The table below lists the mean nearest-neighbour distance and density of 11 crystals of space group P-4m2 that contain oxygen, as calculated with SevenNet-l3i5 in SevenNet 0.13.0. Unlike the other columns, the mean atomic mass is obtained from the formula alone and was not calculated.

```
crystal    mean nearest-neighbour distance (Å)  density (g/cm³)  mean atomic mass (u)
Zn5CdO6                                  2.025             5.66                    45
ZrTi3O8                                  1.985             4.02                    30
YTaO4                                    2.130             7.95                    56
YNbS2O2                                  2.312             4.60                    46
Si2GeSnO8                                1.651             2.49                    31
LaTaO4                                   2.178             8.32                    64
Zr2HfTiO8                                2.041             6.62                    45
HfNbO4                                   2.043             8.22                    56
Hf3TiO8                                  2.024             8.97                    59
TaBiO4                                   2.138            10.00                    76
ZrHfTa2O8                                2.038             9.37                    63
```

The highest density in the table is found for TaBiO4, at 10.00 g/cm³, and the lowest density for Si2GeSnO8, at 2.49 g/cm³. The density and the mean atomic mass are seen to rise together in most cases, so that crystals with a higher density tend to show a higher mean atomic mass. Exceptions do occur. For Zr2HfTiO8, a density of 6.62 g/cm³ is found together with a mean atomic mass of 45 u, and for YNbS2O2, a density of 4.60 g/cm³ together with a mean atomic mass of 46 u. Thus Zr2HfTiO8 has the higher density, but its mean atomic mass is lower. It may be asked why YNbS2O2 is less dense than Zr2HfTiO8 despite its heavier atoms. The answer lies in the volume per atom, which is 16.708 Å³ for YNbS2O2 and 11.229 Å³ for Zr2HfTiO8. Density being mass per volume, the larger volume decides the comparison. The table may be divided into the 4 crystals that contain tantalum and the others. The mean density is 8.91 g/cm³ in the first group and 5.80 g/cm³ in the second.